Calculated band gap and electron affinity of films with (10-10) faces

The table lists the band gap and electron affinity of 10 films with (10-10) faces, calculated with r2SCAN in the unnamed code. These calculations start from structures relaxed with another method, PBEsol.

```
crystal          crystal structure                     film  band gap (eV)  electron affinity (eV)
MgO(10-10)                       –  12 Å, Mg at the surface          3.725                    1.76
GaN(10-10)                wurtzite                   11.0 Å          1.996                    3.88
CdSe(10-10)               wurtzite                   14.9 Å          1.484                    4.45
WTeO6(10-10)                   R-3                    7.3 Å          1.395                    6.81
CrF3(10-10)                   R-3c                    7.1 Å          1.168                    5.74
CdTe(10-10)                 P3_121                    9.1 Å          0.960                    4.29
K2RhF6(10-10)                    –   10 Å, K at the surface          0.410                    5.33
RbKRhF6(10-10)                   –  10 Å, Rb at the surface          0.393                    4.91
CsKRhF6(10-10)                   –  10 Å, Cs at the surface          0.369                    4.48
Hf3As2S3(10-10)              P-62m                    6.2 Å          0.173                    3.43
```

Across the table, knowing the band gap of a crystal says little about its electron affinity.